# Crystals of space group R3m: density, mean nearest-neighbour distance and density of states near the Fermi level

Calculated values (LDA, SIESTA 5.4.2) of the density, mean nearest-neighbour distance and density of states near the Fermi level for 13 crystals of space group R3m follow. Mean atomic mass comes from the formula alone, not from the calculations.

\begin{tabular}{lrrrr}
\hline
crystal & mean atomic mass (u) & density (g/cm³) & mean nearest-neighbour distance (Å) & DOS within 0.2 eV of the Fermi level (states/eV per atom) \\
\hline
Si7C & 26.08 & 2.487 & 2.17 & 0.083 \\
Al4GeC2 & 29.23 & 3.451 & 2.11 & 0.268 \\
NbMoS4 & 52.85 & 5.079 & 2.42 & 0.409 \\
ZnSnSb2 & 106.90 & 5.766 & 2.68 & 0.120 \\
Sn3C2 & 76.03 & 6.620 & 2.18 & 0.206 \\
Ga3SbTe6 & 109.65 & 6.753 & 2.84 & 0.401 \\
GePbCS & 80.98 & 7.356 & 2.15 & 0.474 \\
NbGe2Sb & 89.98 & 7.409 & 2.63 & 0.607 \\
Hf2Ti2VN5 & 57.37 & 9.711 & 2.13 & 0.427 \\
Hf2Ti2NbN5 & 61.57 & 10.003 & 2.16 & 0.344 \\
Hf2Ti2TaN5 & 70.37 & 11.464 & 2.16 & 0.334 \\
Pt2TeS & 137.46 & 11.855 & 2.47 & 0.527 \\
ZrHf3CN3 & 85.09 & 12.258 & 2.24 & 0.275 \\
\hline
\end{tabular}

Mean nearest-neighbour distance ranges from 2.11 Å for Al4GeC2 to 2.84 Å for Ga3SbTe6. On the whole, sorting by mean atomic mass also sorts by mean nearest-neighbour distance, with some departures. GePbCS and NbMoS4 do not fit. The mean atomic mass is higher for GePbCS (80.98 u against 52.85 u), while the mean nearest-neighbour distance of GePbCS is smaller (2.15 Å against 2.42 Å).